Using UPET at the PET-OMat-S level, I obtained the elastic constant C44, formation energy and elastic constant C12 of 12 crystals that contain manganese, as listed below.

| crystal | structure | C44 (GPa) | formation energy (eV/atom) | C12 (GPa) |
|---|---|---|---|---|
| Mn2CoSi | F-43m | 150 | −0.410 | 159.4 |
| MnFe | CsCl type | 126 | 0.078 | 193.4 |
| MnFe2Ni5Pt2 | P4mm | 102 | −0.064 | 96.8 |
| Mn2CoNi | P4/mmm | 102 | −0.065 | 147.6 |
| Ta2MnFe | P4/mmm | 77 | −0.223 | 146.1 |
| MnAl2 | fluorite | 54 | 0.065 | 68.1 |
| MnAl2ReSn2 | P-4m2 | 51 | −0.016 | 65.4 |
| Mn4GeS8 | F-43m | 40 | −0.546 | 78.0 |
| Mn3Ga2InNi6 | P-3m1 | 32 | −0.232 | 111.8 |
| Y2MnNiPb2 | P-4m2 | 22 | −0.290 | 39.7 |
| Mn2TeSe | P3m1 | 11 | −0.214 | 28.0 |
| KLiMnS2 | I-4m2 | 3 | −1.063 | 11.2 |

Crystals with a higher elastic constant C12 mostly have a higher elastic constant C44 as well. One counterexample is Mn3Ga2InNi6 compared with MnAl2. Its elastic constant C12 is higher (111.8 GPa versus 68.1 GPa), while its elastic constant C44 is lower (32 GPa versus 54 GPa). The elastic constant C44 is highest for Mn2CoSi, with 150 GPa, and lowest for KLiMnS2, with 3 GPa. I average the elastic constant C44 separately: 102 GPa for the 3 crystals that contain iron, and 52 GPa for the rest.